### Computed density of states near the Fermi level and maximum atomic spin moment for crystals of four elements

Calculated values of the density of states near the Fermi level and maximum atomic spin moment for 19 crystals of four elements are summarized below. The calculations used PBEsol as implemented in CP2K. All structures used here were relaxed beforehand with PBE.

| crystal | structure | DOS within 0.2 eV of the Fermi level (states/eV per atom) | max. spin moment of an atom (μB) |
|---|---|---|---|
| MnCu2SnTe4 | I-42m | 0.26 | 4.66 |
| MnCu2SnS4 | I-42m | 0.11 | 4.63 |
| SrCaFe2O6 | P4/mmm | 0.20 | 2.93 |
| Ba2CoMoO6 | Fm-3m | 0.46 | 2.70 |
| ScFe2CuS4 | P4/mmm | 0.58 | 2.26 |
| Sr2RuPbO6 | I4/m | 0.19 | 1.85 |
| Sr2ZrRuO6 | I4/m | 0.26 | 1.55 |
| La2VNiO6 | P4/mmm | 0.34 | 1.25 |
| ZrTi2PbO6 | R32 | 0.46 | 0.85 |
| Sr2MgReO6 | Fm-3m | 0.38 | 0.71 |
| ScCo2CuS4 | P4/mmm | 0.73 | 0.69 |
| CoPtRu2Si4 | Pm | 0.36 | 0.43 |
| BaSrRu2O6 | P4/mmm | 1.08 | 0.00 |
| La2AlFeSe6 | P4/mmm | 0.99 | 0.00 |
| ZnCuSn2O4 | P4mm | 0.42 | 0.00 |
| SrCaRu2O6 | P4/mmm | 1.05 | 0.00 |
| BaSrRu2O6 | Amm2 | 0.66 | 0.00 |
| ZrTiFe2H2 | Amm2 | 0.83 | 0.00 |
| Ta2CrRuN4 | P3m1 | 0.74 | 0.00 |

As a rule, though not without exceptions, the crystals with the larger maximum atomic spin moments show the lower densities of states near the Fermi level. An example that departs from the trend is ScFe2CuS4. Its maximum atomic spin moment of 2.26 μB lies above the 0.43 μB of CoPtRu2Si4, yet its density of states near the Fermi level is higher: 0.58 states/eV per atom against 0.36 states/eV per atom. Averaged over the 3 crystals that contain tin, the maximum atomic spin moment is 3.10 μB. For the remaining crystals, the average is 0.95 μB.